This table gives calculated values of substitution energy and density of states near the Fermi level for 8 oxygen-doped crystals. The calculations were done with r2SCAN+rVV10 in the unnamed plane-wave code.

| crystal | crystal structure | defect | substitution energy (eV) | DOS within 0.4 eV of the Fermi level (states/eV per atom) |
|---|---|---|---|---|
| Hf3ZnN | Cmcm | O-doped, cell of 30 atoms | -1.321 | 0.537 |
| TaMoC2 | P-6m2 | O-doped, cell of 48 atoms | -4.057 | 0.433 |
| HfTi2N3 | P2/m | O-doped, cell of 24 atoms | -1.402 | 0.397 |
| Hf5N4 | R-3m | O-doped, cell of 36 atoms | -0.907 | 0.396 |
| W2N3 | P6_3/mmc | O-doped, cell of 40 atoms | -3.153 | 0.328 |
| ZrHf2Ta3N6 | P3m1 | O-doped, cell of 48 atoms | -0.819 | 0.288 |
| YC2 | I4/mmm | O-doped, cell of 24 atoms | -2.285 | 0.249 |
| WC | WC type | O-doped, cell of 36 atoms | -1.922 | 0.097 |

Of the crystals in the table, O-doped Hf3ZnN has the highest density of states near the Fermi level, at 0.537 states/eV per atom, and O-doped WC has the lowest, at 0.097 states/eV per atom. Sorting the table by substitution energy does not put the density of states near the Fermi level into any recognisable order. Averaged over the 3 crystals that contain carbon, the density of states near the Fermi level is 0.260 states/eV per atom, compared with 0.389 states/eV per atom for the remaining crystals. The defects are neutral, and their energies are for atoms exchanged with the pure elements.